## Films with (11-20) faces: mean nearest-neighbour distance, band gap and electron affinity

The table lists mean nearest-neighbour distance, band gap and electron affinity for 11 films with (11-20) faces, calculated with PBEsol in GPAW 26.7.0.

\begin{tabular}{lrrrrr}
\hline
crystal & crystal structure & film & mean nearest-neighbour distance (Å) & band gap (eV) & electron affinity (eV) \\
\hline
CdTe(11-20) & wurtzite & 4.6 Å & 2.7279 & 2.29 & 3.271 \\
AlAgTe2(11-20) & P3m1 & 8.8 Å & 2.6259 & 1.19 & 4.107 \\
NaS(11-20) & P6\_3/mmc & 11.2 Å & 2.4656 & 1.18 & 2.918 \\
AlTlSeS(11-20) & R3m & 7.3 Å & 2.5189 & 1.09 & 4.402 \\
GaInAs2(11-20) & P3m1 & 6.2 Å & 2.4962 & 0.83 & 4.437 \\
YAlN2(11-20) & R-3m & 8.0 Å & 2.0586 & 0.81 & 2.357 \\
SnPbSe2(11-20) & R-3m & 8.5 Å & 2.7818 & 0.77 & 3.816 \\
Si7C(11-20) & P3m1 & 3.6 Å & 2.1046 & 0.74 & 4.437 \\
NaLi5P2(11-20) & P3m1 & 4.3 Å & 2.4679 & 0.64 & 2.195 \\
InBAs2(11-20) & R3m & 5.7 Å & 2.1402 & 0.42 & 3.868 \\
Si2GeSnC2(11-20) & P3m1 & 5.2 Å & 1.9571 & 0.00 & 4.485 \\
\hline
\end{tabular}

The electron affinity is largest for Si2GeSnC2(11-20), at 4.485 eV, and smallest for NaLi5P2(11-20), at 2.195 eV. Here electron affinity says little about band gap. For AlTlSeS(11-20) and Si2GeSnC2(11-20), electron affinity is nearly equal (4.402 eV against 4.485 eV), while band gap differs clearly (1.09 eV against 0.00 eV).